### Table of shear modulus, Poisson's ratio and volume per atom for crystals of space group Cmcm that contain oxygen

We calculated the shear modulus, Poisson's ratio and volume per atom of 8 crystals of space group Cmcm that contain oxygen with rigid-ion Morse, using LAMMPS 22 Jul 2025, and collected the results in this table. No calculation is needed for the mean atomic mass, since the formula fixes it.

| crystal | mean atomic mass (u) | shear modulus (GPa) | Poisson's ratio | volume per atom (Å³) |
|---|---|---|---|---|
| ZnGe2O5 | 36.3 | 89.57 | 0.2976 | 10.6 |
| MgGe2O5 | 31.2 | 87.59 | 0.2922 | 10.8 |
| ZrAl2O5 | 28.1 | 76.11 | 0.3313 | 11.2 |
| Sc2SnO5 | 36.1 | 70.67 | 0.3155 | 13.4 |
| BaSrZrO4 | 54.3 | 57.36 | 0.2857 | 16.5 |
| Li4SiO4 | 13.3 | 44.24 | 0.3358 | 9.2 |
| Li4SnO4 | 23.4 | 36.70 | 0.3308 | 10.5 |
| Ba2SrO3 | 68.4 | 29.27 | 0.2891 | 19.6 |

Among these, Li4SiO4 has the highest Poisson's ratio (0.3358) and BaSrZrO4 has the lowest Poisson's ratio (0.2857). On the whole, a higher mean atomic mass goes along with a lower Poisson's ratio in this table. Not every pair fits. The mean atomic mass of ZnGe2O5 is higher than that of MgGe2O5 (36.3 u against 31.2 u), and still the Poisson's ratio of ZnGe2O5 is higher (0.2976 against 0.2922).